The table below lists the band gap and electron affinity of 7 films that contain sodium, and every value in it was calculated with HSE06 in VASP. The geometry of each crystal was taken from a previous relaxation, which used PBEsol as its method.

```
crystal,crystal structure,film,band gap (eV),electron affinity (eV)
NaBH4(001),P4_2/nmc,11.6 Å,6.919,0.8
Na3Sb(0001),P6_3/mmc,18.9 Å,1.116,2.1
Na3Bi(10-10),P6_3/mmc,4.7 Å,0.600,2.4
KNa2I3(001),–,"10 Å, Na at the surface",4.494,2.3
NaNO2(100),Imm2,8.9 Å,4.202,2.5
NaBr(110),rock salt,6.3 Å,4.583,2.0
NaAlO2(11-20),R-3m,8.6 Å,4.520,1.6
```

Of all the crystals listed, NaBH4(001) has the largest band gap (6.919 eV) and Na3Bi(10-10) the smallest (0.600 eV). As a rule of thumb for this table, a larger band gap mostly comes with a smaller electron affinity, even if not every pair of crystals follows it. Not every pair follows the trend, however. KNa2I3(001) has a larger band gap than Na3Sb(0001), with 4.494 eV compared with 1.116 eV, but its electron affinity of 2.3 eV is larger than the 2.1 eV of Na3Sb(0001). Two crystals can be alike in one property and quite different in another. KNa2I3(001) and NaAlO2(11-20) have nearly the same band gap, 4.494 eV and 4.520 eV, but their electron affinity differs clearly, at 2.3 eV and 1.6 eV.